### Change in volume per atom and distance to the site's neighbours of point defects in crystals that contain platinum

The table below lists the change in volume per atom and distance to the site's neighbours of 19 point defects in crystals that contain platinum, all calculated with PBE in CP2K 2026.2.

| crystal | crystal structure | defect | change in volume (%) | mean distance to neighbours (Å) |
|---|---|---|---|---|
| Cs4PdPtC4 | P-3m1 | 8.33% Ba | -2.051 | 3.7721 |
| NaLiPt4 | F-43m | Ag-doped, cell of 24 atoms | -0.476 | 3.1145 |
| PtBi2 | P31m | 16.7% Pb | -0.356 | 2.8320 |
| PtSb2 | Pa-3 | 6.25% Bi | 0.823 | 2.8269 |
| ScPt3 | Cu3Au type | 16.7% Li | -1.275 | 2.8212 |
| CuAgPt | P3m1 | 25% Au | 1.613 | 2.8191 |
| BaPtP | P2_13 | 12.5% Te | 3.804 | 2.7759 |
| PtSnS | P2_13 | 12.5% I | 4.023 | 2.7717 |
| BaPt5 | P6/mmm | 10% Ag | 0.992 | 2.7698 |
| Al4Ni3Pt | R3 | 6.25% Ga | 0.176 | 2.7215 |
| Ni3PtSi4 | R3 | 6.25% Al | 0.077 | 2.6879 |
| AlPt | P2_13 | Zn-doped, cell of 32 atoms | 0.157 | 2.6717 |
| PtAs | NiAs type | 12.5% Ge | -0.318 | 2.6194 |
| NiPtSi2 | Pmc2_1 | 12.5% Cu | 0.674 | 2.5946 |
| Sr2AgPtAs2 | P-6m2 | Au-doped, cell of 24 atoms | -0.008 | 2.5481 |
| LaPt2Si2 | P4/nmm | 12.5% Ge | 0.954 | 2.5333 |
| HfPtSi | half-Heusler | 12.5% Co | -1.724 | 2.5220 |
| Al6Cu2Pt | P-3m1 | 16.7% Si | -2.178 | 2.5004 |
| K2PtBr4 | P4/mmm | 25% Se, +2.4% biaxial strain in the (001) plane | -5.472 | 2.3737 |

As for distance to the site's neighbours and change in volume per atom, the table gives no sign that one tracks the other. Looking at change in volume per atom alone, PtSnS with 12.5% I leads with 4.023 %, and K2PtBr4 with 25% Se trails with -5.472 %. Although ScPt3 with 16.7% Li and PtSnS with 12.5% I share nearly the same distance to the site's neighbours (2.8212 Å and 2.7717 Å), they differ clearly in change in volume per atom, with -1.275 % and 4.023 %.